Survey of gap between filled and empty levels and outward shift of the neighbours across point defects in crystals that contain lead

The gap between filled and empty levels and outward shift of the neighbours tabulated here were calculated for 9 point defects in crystals that contain lead. The calculations used PBE and were run in VASP 6.6.1.

```
crystal    crystal structure                                               defect  gap between filled and empty levels (eV)  mean outward shift of neighbours (Å)
PbS                rock salt                         Pb vacancy, cell of 31 atoms                                      0.00                                  0.07
BaSn2PbO6               Amm2                  Pb-on-Sn antisite, cell of 30 atoms                                      0.65                                  0.07
MgPb2SeS2               Immm                         Pb vacancy, cell of 29 atoms                                      0.00                                  0.08
Sn3PbTe4               Pm-3m                         Pb vacancy, cell of 31 atoms                                      0.00                                 -0.03
Si6SnPb                  R3m                  Si-on-Sn antisite, cell of 32 atoms                                      0.00                                 -0.17
Ba2SnPbO6               C2/m            O vacancy (5-fold site), cell of 29 atoms                                      0.09                                 -0.01
TiSnPb2O6               Pmm2                  Sn-on-Pb antisite, cell of 30 atoms                                      1.71                                  0.03
HfTiPb2O6               Pmm2           O vacancy (next to 2 Hf), cell of 29 atoms                                      0.69                                  0.05
Pb5SeS4                 C2/m  Pb vacancy (next to 5 S and 1 Se), cell of 29 atoms                                      0.00                                  0.15
```

Within this set, knowing the gap between filled and empty levels of a crystal says little about its outward shift of the neighbours. Averaged over the 3 crystals that contain sulfur, the outward shift of the neighbours is 0.10 Å. For the remaining crystals the average is -0.01 Å.